# Point defects in crystals that contain germanium compared by outward shift of the neighbours and maximum shift of a host atom

What follows is a table of 9 point defects in crystals that contain germanium, each given with its outward shift of the neighbours and maximum shift of a host atom. None of these figures was measured: they come from calculations with r2SCAN, carried out in VASP.

| crystal | crystal structure | defect | mean outward shift of neighbours (Å) | max. shift of a host atom (Å) |
|---|---|---|---|---|
| SiGe3 | P2_1/m | Ge vacancy (site 3 of 3), cell of 31 atoms | −0.32 | 0.33 |
| Ge6Te5Se | Cm | Ge-on-Te antisite (site 3 of 5), cell of 36 atoms | −0.23 | 0.36 |
| SiGe2 | Pmn2_1 | Si vacancy (site 1 of 2), cell of 23 atoms | −0.20 | 0.35 |
| Si5Ge7 | P3m1 | Ge vacancy (site 4 of 7), cell of 47 atoms | −0.16 | 0.20 |
| Si11Ge | Cm | Si vacancy (site 11 of 11), cell of 35 atoms | −0.11 | 0.14 |
| GeC7 | P-43m | C vacancy (next to 3 C and 1 Ge), cell of 63 atoms | −0.08 | 0.76 |
| CaGe2 | R-3m | Ca vacancy, cell of 23 atoms | −0.02 | 0.09 |
| GeSiC2 | P-4m2 | C vacancy (next to 4 Si), cell of 31 atoms | −0.01 | 0.07 |
| LiPd2Ge | Heusler | Pd-on-Ge antisite, cell of 32 atoms | 0.12 | 0.12 |

Among these crystals, the C vacancy in GeC7 has the largest maximum shift of a host atom, at 0.76 Å, and the C vacancy in GeSiC2 the smallest, at 0.07 Å. Crystals with a larger maximum shift of a host atom tend, on the whole, to have a smaller outward shift of the neighbours. The trend fails for the C vacancy in GeC7 against the Ge vacancy in SiGe3: the C vacancy in GeC7 leads in maximum shift of a host atom (0.76 Å against 0.33 Å), but its outward shift of the neighbours is larger (−0.08 Å against −0.32 Å).